### Results for crystals of three elements: formation energy and minimum direct gap

For 13 crystals of three elements, the formation energy and minimum direct gap given here were obtained from calculations with PBE, performed in VASP 6.6.1. Of the quantities listed, the mean atomic mass alone is taken from the formula and not from the calculations.

```
crystal           mean atomic mass (u)  formation energy (eV/atom)  minimum direct gap (eV)
TlAu7O4 (C2/m)                  137.26                       −0.05                     0.68
Ge2SnTe3 (C2/m)                 107.80                       −0.14                     0.34
Al2In3As5 (Cm)                   77.30                       −0.33                     0.25
TlGeI3 (P2_1/m)                 131.54                       −0.56                     2.08
HfSnS4 (P2_1/c)                  70.91                       −0.80                     0.27
Lu2InN3 (Immm)                   84.46                       −1.15                     1.59
BiSbO4 (I4_1/a)                  65.79                       −1.29                     2.26
Zn3CdO4 (P-4m2)                  46.57                       −1.31                     0.24
Ca2PbO4 (Pbam)                   50.19                       −2.16                     1.65
Na2SiO3 (Cmc2_1)                 20.34                       −2.36                     4.14
TaAlO4 (I-4m2)                   45.32                       −2.88                     2.52
ScTaO4 (Cmc2_1)                  48.32                       −3.08                     3.44
CaTiO3 (I4/mcm)                  27.19                       −3.15                     2.26
```

Of all the entries, TlAu7O4 shows the highest formation energy (−0.05 eV/atom), while CaTiO3 shows the lowest formation energy (−3.15 eV/atom). In general, the mean atomic mass tends to be higher where the formation energy is higher. One deviation concerns Na2SiO3 and ScTaO4. The formation energy is higher for Na2SiO3, at −2.36 eV/atom against −3.08 eV/atom, but the mean atomic mass of Na2SiO3, 20.34 u, is lower than that of ScTaO4, 48.32 u. Taken as a group, the 8 crystals that contain oxygen reach a mean formation energy of −2.04 eV/atom. The mean for the rest of the table is −0.60 eV/atom.